# Calculated values: work function, surface energy and density of states near the Fermi level of films with (0001) faces

The following table gives calculated work function, surface energy and density of states near the Fermi level for 19 films with (0001) faces. The calculations used PBEsol as implemented in the unnamed code.

```
crystal         crystal structure    film  work function (eV)  surface energy (J/m²)  DOS within 0.2 eV of the Fermi level (states/eV per atom)
InCu3O2(0001)                R-3m   9.7 Å                4.57                   0.17                                                      0.052
Mg3Sn(0001)              P6_3/mmc  10.3 Å                3.69                   0.54                                                      0.361
Cu2Sn3(0001)             P6_3/mmc  12.6 Å                4.18                   0.75                                                      0.514
Pt2Sn3(0001)             P6_3/mmc  13.0 Å                3.94                   0.88                                                      0.429
Ag(0001)                 P6_3/mmc   7.1 Å                4.56                   0.98                                                      0.300
Ag3Au2(0001)                 R-3m  11.8 Å                4.71                   1.14                                                      0.281
Cu3Sn(0001)              P6_3/mmc   4.3 Å                4.49                   1.14                                                      0.509
Nb3S4(0001)                P6_3/m   6.7 Å                4.43                   1.20                                                      0.532
Lu(0001)                      hcp  16.1 Å                3.44                   1.29                                                      2.041
Pt2Si3(0001)             P6_3/mmc  12.1 Å                4.35                   1.33                                                      0.296
Al4CoIr2(0001)               R-3m  19.9 Å                4.49                   1.64                                                      0.515
InNi3(0001)              P6_3/mmc   4.2 Å                4.70                   1.67                                                      1.328
Pd2Rh(0001)             CdI2 type  20.2 Å                5.23                   1.69                                                      1.932
Mn3Sn(0001)              P6_3/mmc   8.5 Å                4.52                   1.93                                                      1.130
TaGe2(0001)                P6_222  13.5 Å                4.43                   2.00                                                      0.630
Ti(0001)                   P6/mmm  12.1 Å                3.39                   2.05                                                      0.969
MnFe2Ni9(0001)              P-3m1  18.2 Å                5.20                   2.44                                                      0.809
Co(0001)                      hcp  17.9 Å                5.16                   2.54                                                      0.857
W4Mo(0001)                   R-3m  18.2 Å                4.21                   3.84                                                      0.478
```

The work function is largest for Pd2Rh(0001), with 5.23 eV, and smallest for Ti(0001), with 3.39 eV. Knowing the surface energy of one of these crystals gives little indication of its work function.